**Bulk modulus, longitudinal speed of sound and lattice parameter a calculated for crystals of space group P6_3mc that contain carbon**

Calculated values of the bulk modulus, longitudinal speed of sound and lattice parameter a are reported for 7 crystals of space group P6_3mc that contain carbon. All calculations were performed with UPET at the PET-OMAD-S level.

| crystal | bulk modulus (GPa) | longitudinal speed of sound (km/s) | a (Å) |
|---|---|---|---|
| NbGaC2 | 159.93 | 6.4 | 3.403 |
| TiAlWC | 170.61 | 6.2 | 2.993 |
| ZrSiC2 | 157.66 | 7.2 | 3.346 |
| NbAlC2 | 152.35 | 6.9 | 3.436 |
| HfSiC2 | 168.21 | 5.8 | 3.334 |
| TaGaC2 | 165.11 | 5.4 | 3.397 |
| NbInC2 | 143.36 | 5.6 | 3.578 |

The largest lattice parameter a is found for NbInC2 (3.578 Å), the smallest for TiAlWC (2.993 Å). As a general tendency, crystals whose bulk modulus is higher have a smaller lattice parameter a. One counterexample is found in NbGaC2, whose bulk modulus is higher than that of ZrSiC2 (159.93 GPa against 157.66 GPa) while its lattice parameter a is larger (3.403 Å against 3.346 Å). The 3 crystals that contain niobium show a mean lattice parameter a of 3.472 Å, compared with 3.268 Å for the remaining ones. The lattice parameter a neither rises nor falls consistently in the series NbAlC2 3.436 Å, NbGaC2 3.403 Å, NbInC2 3.578 Å, which differs only in one element taken from successive periods of the same group.